Crystals that contain niobium and their minimum direct gap and mean nearest-neighbour distance

For this table we took 10 crystals that contain niobium and ran r2SCAN calculations in VASP 6.6.1 to get their minimum direct gap and mean nearest-neighbour distance. The mean atomic mass was simply worked out from each formula and was not part of the calculated results.

```
crystal               structure  minimum direct gap (eV)  mean nearest-neighbour distance (Å)  mean atomic mass (u)
Mg2ScNbO6                P4/mmm                     2.42                                 2.07                  28.2
NbAlO4                     Cmmm                     1.63                                 1.94                  30.6
Nb2SbPO10                    Pm                     1.95                                 1.78                  35.6
Na3Ta2NbB2O12              Amm2                     2.84                                 1.82                  36.9
K2TaNbO6                   Pmm2                     2.50                                 2.11                  44.8
TaNbO5                   Pmc2_1                     3.18                                 1.85                  50.6
Rb2TaNbO6                  Pmm2                     2.89                                 2.10                  54.1
CsNbO3         cubic perovskite                     1.70                                 2.23                  54.8
Ba3SrNb2O9             P6_3/mmc                     3.93                                 2.16                  55.3
Ba3Nb2PbO9             P6_3/mmc                     3.24                                 2.16                  63.3
```

There was a rough trend: a higher mean atomic mass tended to come with a larger minimum direct gap. Take CsNbO3 and Na3Ta2NbB2O12. CsNbO3 had a higher mean atomic mass (54.8 u vs. 36.9 u) but a smaller minimum direct gap (1.70 eV vs. 2.84 eV), which went against the trend. CsNbO3 had a mean atomic mass of 54.8 u and Ba3SrNb2O9 one of 55.3 u, nearly equal, yet the minimum direct gap of CsNbO3 was 1.70 eV and that of Ba3SrNb2O9 was 3.93 eV.